Table of maximum atomic spin moment and gap between filled and empty levels for point defects in crystals that contain oxygen

This table holds the maximum atomic spin moment and gap between filled and empty levels that I calculated for 12 point defects in crystals that contain oxygen. The calculations were done with RPBE in SIESTA. The geometries had been relaxed with PBEsol before I ran these calculations.

```
crystal    crystal structure                                     defect  max. spin moment of an atom (μB)  gap between filled and empty levels (eV)
Al2O3                   R-3c           H interstitial, cell of 41 atoms                             0.420                                      2.03
La3FeO6                   R3                                    16.7% N                             3.124                                      0.85
LaCuSeO               P4/nmm                 Ti-doped, cell of 32 atoms                             0.845                                      0.81
Na2LiN3O6               Imm2  O vacancy (site 1 of 2), cell of 23 atoms                             1.308                                      0.64
ZrTiO4                Pmc2_1                  N-doped, cell of 24 atoms                             0.731                                      0.49
CdHClO                P6_3mc                H vacancy, cell of 31 atoms                             0.851                                      0.46
MgCdO2                 P-4m2                 Cu-doped, cell of 32 atoms                             0.577                                      0.45
NiO                     R-3m           F interstitial, cell of 29 atoms                             1.393                                      0.22
CsRbO2                  Imm2               Rb vacancy, cell of 31 atoms                             0.097                                      0.00
MnNiO3                   R-3               Mn vacancy, cell of 39 atoms                             2.547                                      0.00
MgZnO2                  P3m1                 Cu-doped, cell of 36 atoms                             0.579                                      0.00
MgZnGeO4                Imma               Ge vacancy, cell of 27 atoms                             0.496                                      0.00
```

Within this set, the gap between filled and empty levels does not follow the maximum atomic spin moment in any recognizable manner.